## Table of band gap and refractive index for crystals of space group Fm-3m

For 6 crystals of space group Fm-3m, the band gap and refractive index given here were calculated with PBE, using Quantum ESPRESSO. The mean atomic mass is included for comparison. It follows from the formula and was not calculated.

\begin{tabular}{lrrr}
\hline
crystal & band gap (eV) & long-wavelength refractive index & mean atomic mass (u) \\
\hline
Cs2NaYCl6 & 5.1 & 1.642 & 59.0 \\
Ba2YTaO6 & 3.5 & 2.137 & 64.1 \\
Ba2LuNbO6 & 3.0 & 2.183 & 63.9 \\
Cs2TeBr6 & 2.2 & 1.902 & 97.0 \\
Ba2YBiO6 & 2.0 & 2.189 & 66.9 \\
Cs2PtBr6 & 1.4 & 1.879 & 104.5 \\
\hline
\end{tabular}

Of all entries, Cs2PtBr6 has the smallest band gap at 1.4 eV, and Cs2NaYCl6 the largest at 5.1 eV. Taken as a whole, the table shows a tendency for the band gap to be smaller in crystals whose mean atomic mass is higher. Ba2YTaO6 goes against this trend. Its mean atomic mass is higher than that of Ba2LuNbO6, 64.1 u against 63.9 u. Yet its band gap is larger, 3.5 eV against 3.0 eV. The 3 crystals that contain yttrium have a mean band gap of 3.5 eV, and the others one of 2.2 eV.